The table below lists the volumes per atom of 14 crystals of three elements, calculated with MACE-MPA-0 in MACE. The mean atomic mass is not a result of the calculations. It follows directly from the chemical formula.

```
crystal   structure  mean atomic mass (u)  volume per atom (Å³)
FePO4          Cmcm                 25.14                 11.29
VGaO4        Pmc2_1                 30.78                 11.40
ZrGe3O8        P2/c                 36.43                 11.88
CaZn6O7        Imm2                 38.88                 13.09
CsSe2O6       Fd-3m                 42.98                 13.88
Na4Br3Cl      Pm-3m                 45.89                 26.62
AgSbO3       P4/mbm                 55.53                 12.61
NiIrSi2      Pmn2_1                 76.77                 13.44
Co4WMo        F-43m                 85.92                 12.00
RbRu2Ge2       Fddd                 86.57                 22.52
HfCo2Ge      P4/mmm                 92.25                 13.99
YGeSn          Cmcm                 93.42                 24.04
TiOsAs         P31m                104.34                 15.32
PtIrSi2      Pmn2_1                110.87                 14.86
```

Reading down the volume per atom column, the largest value is that of Na4Br3Cl, 26.62 Å³, and the smallest value is that of FePO4, 11.29 Å³. In general, the larger the volume per atom, the higher the mean atomic mass, although the trend is not strict. Compare Na4Br3Cl and HfCo2Ge: the volume per atom is 26.62 Å³ for Na4Br3Cl and 13.99 Å³ for HfCo2Ge, so Na4Br3Cl has the larger volume per atom. Its mean atomic mass, however, is lower: 45.89 u against 92.25 u. Averaged over the 6 crystals that contain oxygen, the volume per atom is 12.36 Å³, compared with 17.85 Å³ for the remaining crystals. CsSe2O6 and HfCo2Ge have nearly the same volume per atom, 13.88 Å³ and 13.99 Å³, but clearly different mean atomic masses: 42.98 u and 92.25 u.